### Results for films with (001) faces: minimum direct gap, electron affinity and ionisation energy

For 12 films with (001) faces, the minimum direct gap, electron affinity and ionisation energy were calculated with r2SCAN using VASP. The results are tabulated below. The crystal structures had been relaxed with PBEsol before these calculations.

\begin{tabular}{lrrrrr}
\hline
crystal & crystal structure & film & minimum direct gap (eV) & electron affinity (eV) & ionisation energy (eV) \\
\hline
NbGaO4(001) & C2/m & 18.9 Å & 4.0 & 3.5 & 7.2 \\
BaCl2(001) & Pnma & 9.4 Å & 6.0 & 1.2 & 7.2 \\
KCl(001) & rock salt & 15.6 Å & 5.8 & 0.7 & 6.5 \\
KF(001) & rock salt & 5.3 Å & 5.9 & 0.4 & 6.3 \\
ZrO2(001) & – & 8 Å, Zr at the surface & 3.6 & 1.9 & 5.4 \\
AgAsO2(001) & C2 & 18.9 Å & 2.8 & 2.7 & 5.3 \\
OsSe2(001) & Pa-3 & 5.9 Å & 0.3 & 4.6 & 4.9 \\
CaTe(001) & rock salt & 12.6 Å & 2.1 & 2.8 & 4.9 \\
Ta3N5(001) & – & 10 Å, Ta at the surface & 1.7 & 3.3 & 4.8 \\
Si3Ge(001) & P2/m & 20.1 Å, H-capped & 0.7 & 3.7 & 4.5 \\
SnPb2S3(001) & Immm & 12.4 Å & 0.9 & 3.1 & 3.9 \\
SrO(001) & rock salt & 15.4 Å & 3.0 & 0.7 & 3.7 \\
\hline
\end{tabular}

The table showed a tendency for the minimum direct gap to be smaller in crystals whose electron affinity was larger. One case ran the other way: NbGaO4(001), with the larger electron affinity (3.5 eV against 2.7 eV for AgAsO2(001)), had a minimum direct gap of 4.0 eV, larger than the 2.8 eV of AgAsO2(001). The largest minimum direct gap in the table was found for BaCl2(001), at 6.0 eV. The smallest minimum direct gap was that of OsSe2(001), at 0.3 eV.